Calculated volumes per atom of crystals of space group C2/m

Calculations with LDA in VASP 6.6.1 give the volumes per atom of the 16 crystals of space group C2/m listed in the table below. Unlike the other columns, the mean atomic mass is not calculated but follows from the formula alone.

| crystal | volume per atom (Å³) | mean atomic mass (u) |
|---|---|---|
| Bi | 31.818 | 209.0 |
| SnPb5Te6 | 32.272 | 160.0 |
| In | 25.096 | 114.8 |
| Lu3In2As5 | 22.099 | 112.9 |
| As2Te3 | 26.692 | 106.5 |
| BiAs6 | 21.126 | 94.1 |
| Lu3In2N5 | 12.511 | 82.5 |
| Co3Pd2PtO6 | 9.821 | 56.7 |
| Si4Sn | 22.294 | 46.2 |
| Ti2NbN3 | 9.549 | 38.4 |
| CoNi3Si8 | 12.591 | 38.3 |
| ScAlInN3 | 10.612 | 38.1 |
| Ga2O3 | 10.284 | 37.5 |
| In2Si2O7 | 11.762 | 36.2 |
| CaHfH6 | 7.400 | 28.1 |
| Li2CrO3 | 7.797 | 19.0 |

The volume per atom spans a range from 7.400 Å³ for CaHfH6 up to 32.272 Å³ for SnPb5Te6. As a broad tendency, the crystals with the higher mean atomic mass are also those with the larger volume per atom, but the tendency admits exceptions. Exceptions exist, and Ti2NbN3 and In2Si2O7 provide one. Although Ti2NbN3 has the higher mean atomic mass of the two, 38.4 u against 36.2 u, its volume per atom of 9.549 Å³ is smaller than that of In2Si2O7, 11.762 Å³. It is useful to split the table. The 4 crystals that contain oxygen average 9.916 Å³ in volume per atom, while the others average 19.505 Å³.

Volumes calculated with LDA tend to be slightly smaller than measured ones, which makes the densities slightly too high.